Calculated maximum atomic spin moment and maximum gap near the Fermi level for copper-doped crystals

This entry lists 12 copper-doped crystals together with their maximum atomic spin moment and maximum gap near the Fermi level, which I obtained from PBE calculations in VASP 6.6.1.

| crystal | crystal structure | defect | max. spin moment of an atom (μB) | max. gap near the Fermi level (eV) |
|---|---|---|---|---|
| KNiF3 | cubic perovskite | Cu-doped, cell of 30 atoms | 1.560 | 0.5 |
| CaMgF4 | I4_1md | Cu-doped, cell of 24 atoms | 0.734 | 3.8 |
| Mg2SiO4 | spinel | Cu-doped, cell of 56 atoms | 0.593 | 3.2 |
| MgZnO2 | R-3m | Cu-doped, +1% biaxial strain in the (0001) plane, cell of 28 atoms | 0.590 | 1.2 |
| Zn2Al3InO8 | Cm | Cu-doped, cell of 28 atoms | 0.582 | 1.2 |
| Na2ZnGeO4 | C2/m | Cu-doped, cell of 32 atoms | 0.578 | 0.7 |
| MgZnCdO3 | P3m1 | Cu-doped, cell of 24 atoms | 0.570 | 0.4 |
| Li6ZnO4 | P4_2/nmc | Cu-doped, cell of 44 atoms | 0.561 | 2.6 |
| MgCdS2 | P3m1 | Cu-doped, cell of 36 atoms | 0.357 | 1.6 |
| MgCdTeS | P3m1 | Cu-doped, +1% biaxial strain in the (0001) plane, cell of 36 atoms | 0.226 | 0.3 |
| MgTe | wurtzite | Cu-doped, cell of 36 atoms | 0.218 | 2.1 |
| MgRh2O4 | spinel | Cu-doped, cell of 56 atoms | 0.195 | 0.9 |

- The maximum gap near the Fermi level and the maximum atomic spin moment appear unrelated here.
- The largest maximum gap near the Fermi level here belongs to Cu-doped CaMgF4, at 3.8 eV. At the other end is Cu-doped MgCdTeS, with 0.3 eV.
- I get a mean maximum gap near the Fermi level of 0.8 eV for the 3 crystals that contain cadmium and 1.8 eV for the remaining ones.